## Films that contain palladium, with calculated surface energy, work function and mean nearest-neighbour distance

This table holds calculated surface energy, work function and mean nearest-neighbour distance for 16 films that contain palladium. The method was PBE, and the program GPAW.

| crystal | crystal structure | film | surface energy (J/m²) | work function (eV) | mean nearest-neighbour distance (Å) |
|---|---|---|---|---|---|
| CoPdSeO(11-20) | R3m | 6.3 Å | 0.55 | 5.0 | 1.994 |
| PdPtSi2(010) | P2_1/m | 7.2 Å | 1.38 | 4.8 | 2.404 |
| PdRuGe2(010) | Pmn2_1 | 5.8 Å | 1.81 | 4.8 | 2.494 |
| Fe3Pd(111) | Cu3Au type | 6.5 Å | 1.84 | 4.7 | 2.603 |
| PdRuSi4(11-20) | R-3m | 6.1 Å | 1.14 | 4.6 | 2.426 |
| NiPdBi2(10-10) | P-3m1 | 3.7 Å | 0.56 | 4.6 | 2.695 |
| PdPtSi4(11-20) | R-3m | 8.7 Å | 0.77 | 4.6 | 2.504 |
| PdGe(010) | Pnma | 7.2 Å | 1.07 | 4.5 | 2.484 |
| Pd2SiGe(100) | Pmn2_1 | 7.0 Å | 1.15 | 4.5 | 2.436 |
| Ag2Pd(001) | Immm | 4.3 Å | 0.98 | 4.5 | 2.813 |
| Pd2PbAs2(100) | P4/nmm | 4.4 Å | 0.35 | 4.4 | 2.580 |
| HfPdSi(010) | Pnma | 3.9 Å | 1.89 | 4.4 | 2.587 |
| Ti2Pd(110) | I4/mmm | 4.4 Å | 1.84 | 4.2 | 2.657 |
| LaPd2Ge2(100) | I4/mmm | 6.6 Å | 1.17 | 3.9 | 2.639 |
| BaPd2As2(100) | I4/mmm | 6.8 Å | 0.68 | 3.7 | 2.688 |
| Ca2CdPd(010) | Amm2 | 8.3 Å | 0.61 | 2.8 | 2.873 |

As a tendency, the crystals whose work function is larger show a smaller mean nearest-neighbour distance. An exception is found in NiPdBi2(10-10) and Pd2PbAs2(100): the work function of NiPdBi2(10-10) is larger (4.6 eV against 4.4 eV), but its mean nearest-neighbour distance of 2.695 Å is larger than the 2.580 Å of Pd2PbAs2(100). Of all entries, CoPdSeO(11-20) has the largest work function (5.0 eV) and Ca2CdPd(010) the smallest (2.8 eV).